## The volume per atom, melting point and Fermi velocity of crystals of space group Cmcm, calculated

Calculated values of volume per atom, melting point and Fermi velocity follow for 6 crystals of space group Cmcm. Method: r2SCAN. Program: VASP. Melting was simulated with a machine-learned potential, and the result corrected to r2SCAN. Mean atomic mass is taken from the formula rather than calculated.

```json
[
  {"crystal": "HfPt", "mean atomic mass (u)": 186.8, "volume per atom (Å³)": 18.5, "melting point (K)": 2238, "mean Fermi velocity (×10⁵ m/s)": 4.473},
  {"crystal": "HfPd", "mean atomic mass (u)": 142.5, "volume per atom (Å³)": 18.4, "melting point (K)": 1519, "mean Fermi velocity (×10⁵ m/s)": 3.483},
  {"crystal": "HfNi", "mean atomic mass (u)": 118.6, "volume per atom (Å³)": 15.9, "melting point (K)": 1706, "mean Fermi velocity (×10⁵ m/s)": 3.688},
  {"crystal": "WB", "mean atomic mass (u)": 97.3, "volume per atom (Å³)": 10.4, "melting point (K)": 2697, "mean Fermi velocity (×10⁵ m/s)": 7.029},
  {"crystal": "TiNi", "mean atomic mass (u)": 53.3, "volume per atom (Å³)": 13.5, "melting point (K)": 1230, "mean Fermi velocity (×10⁵ m/s)": 2.742},
  {"crystal": "TiAl", "mean atomic mass (u)": 37.4, "volume per atom (Å³)": 16.3, "melting point (K)": 1532, "mean Fermi velocity (×10⁵ m/s)": 3.591}
]
```

The order by Fermi velocity and the order by melting point are identical, without exception. Of the crystals listed, WB has the highest melting point (2697 K). The lowest belongs to TiNi (1230 K). There is no steady trend in the melting point across HfNi 1706 K, HfPd 1519 K, HfPt 2238 K, a series in which one element descends one group.